## Calculated formation energy, elastic constant C12, elastic constant C13 and longitudinal speed of sound of crystals that contain nickel

For 10 crystals that contain nickel, the table gives the formation energy, elastic constant C12, elastic constant C13 and longitudinal speed of sound as MACE-MPA-0 calculations in MACE yield them.

```json
[
  {"crystal": "NiCu2Hg", "structure": "P4/mmm", "formation energy (eV/atom)": 0.1425, "C12 (GPa)": 114.1, "C13 (GPa)": 103.7, "longitudinal speed of sound (km/s)": 4.03},
  {"crystal": "Ni3Pd", "structure": "P-6m2", "formation energy (eV/atom)": 0.0904, "C12 (GPa)": 163.2, "C13 (GPa)": 118.8, "longitudinal speed of sound (km/s)": 5.56},
  {"crystal": "AlNiCu2", "structure": "P3m1", "formation energy (eV/atom)": -0.1088, "C12 (GPa)": 109.0, "C13 (GPa)": 91.0, "longitudinal speed of sound (km/s)": 5.35},
  {"crystal": "NbAl5Ni4", "structure": "P4/mmm", "formation energy (eV/atom)": -0.6039, "C12 (GPa)": 135.0, "C13 (GPa)": 147.5, "longitudinal speed of sound (km/s)": 6.80},
  {"crystal": "Co2NiRuSi8", "structure": "R3m", "formation energy (eV/atom)": -0.4104, "C12 (GPa)": 138.2, "C13 (GPa)": 138.5, "longitudinal speed of sound (km/s)": 6.66},
  {"crystal": "CoNi2Pd", "structure": "R3m", "formation energy (eV/atom)": 0.0855, "C12 (GPa)": 147.9, "C13 (GPa)": 114.2, "longitudinal speed of sound (km/s)": 5.79},
  {"crystal": "Fe2Co3Ni3", "structure": "P-4m2", "formation energy (eV/atom)": -0.0385, "C12 (GPa)": 137.1, "C13 (GPa)": 151.5, "longitudinal speed of sound (km/s)": 5.88},
  {"crystal": "MnNi9PtRu", "structure": "P4mm", "formation energy (eV/atom)": -0.0182, "C12 (GPa)": 164.5, "C13 (GPa)": 162.6, "longitudinal speed of sound (km/s)": 5.66},
  {"crystal": "Al5Ni", "structure": "P4/mmm", "formation energy (eV/atom)": -0.2115, "C12 (GPa)": 86.8, "C13 (GPa)": 77.1, "longitudinal speed of sound (km/s)": 6.38},
  {"crystal": "CoNiCu", "structure": "I4mm", "formation energy (eV/atom)": 0.0611, "C12 (GPa)": 76.2, "C13 (GPa)": 135.8, "longitudinal speed of sound (km/s)": 5.58}
]
```

NbAl5Ni4 has the lowest formation energy of the set and NiCu2Hg the highest, with -0.6039 eV/atom and 0.1425 eV/atom. Crystals with a higher longitudinal speed of sound tend to have a lower formation energy. CoNi2Pd and AlNiCu2 run against this trend: CoNi2Pd has the higher longitudinal speed of sound (5.79 km/s against 5.35 km/s), yet its formation energy is higher, 0.0855 eV/atom against -0.1088 eV/atom. Of the crystals in the table, 3 contain aluminium. Their mean formation energy is -0.3081 eV/atom, against -0.0125 eV/atom for the remainder.